Sheets that contain vanadium: density of states near the Fermi level, maximum atomic spin moment and mean nearest-neighbour distance

The table below holds the density of states near the Fermi level, maximum atomic spin moment and mean nearest-neighbour distance for 8 sheets that contain vanadium. All values are computed with rVV10 in the unnamed plane-wave code.

| crystal | form | DOS within 0.2 eV of the Fermi level (states/eV per atom) | max. spin moment of an atom (μB) | mean nearest-neighbour distance (Å) |
|---|---|---|---|---|
| VMoO5 | 2 layers | 0.10 | 0.586 | 1.7330 |
| VCrP2Se8 | single layer | 0.39 | 2.700 | 2.3095 |
| VPtSnS6 | 2 layers | 0.32 | 1.036 | 2.4282 |
| VSnS4 | single layer | 0.45 | 0.759 | 2.4440 |
| TiVP2Te6 | single layer | 0.62 | 2.094 | 2.5647 |
| ZrHfV2Se8 | single layer | 0.48 | 1.247 | 2.5937 |
| VCr2Te4Se2 | 2 layers | 0.54 | 2.508 | 2.5957 |
| VNi3Te8 | 2 layers | 0.61 | 1.518 | 2.6218 |

As a rule, the density of states near the Fermi level is higher where the mean nearest-neighbour distance is larger, though not in every case. Against this tendency, the density of states near the Fermi level of VCr2Te4Se2 (0.54 states/eV per atom) is lower than that of TiVP2Te6 (0.62 states/eV per atom), although VCr2Te4Se2 has a larger mean nearest-neighbour distance (2.5957 Å against 2.5647 Å). The mean nearest-neighbour distance is largest for VNi3Te8, at 2.6218 Å, and smallest for VMoO5, at 1.7330 Å.